The table below covers 6 crystals of space group I-4m2 that contain phosphorus. Its columns give the estimated Vickers hardness, elastic constant C44 and minimum direct gap. None of these values was measured. They come from r2SCAN calculations in the unnamed code.

```
crystal,estimated Vickers hardness (GPa),C44 (GPa),minimum direct gap (eV)
AlGa2P3,8.4,70,2.08
Ga3As2P,7.7,64,1.38
Al3As2P,7.1,61,2.19
In5As2P3,4.8,42,0.62
In3SbP2,4.3,36,0.32
In5Sb2P3,4.2,36,0.19
```

Crystals with a higher estimated Vickers hardness tend to have a larger minimum direct gap as well. Take AlGa2P3 and Al3As2P. The estimated Vickers hardness of AlGa2P3 is higher, 8.4 GPa against 7.1 GPa. But its minimum direct gap is smaller, 2.08 eV against 2.19 eV. Among the crystals that contain indium, 3 in all, the mean minimum direct gap is 0.38 eV. Among the others it is 1.88 eV.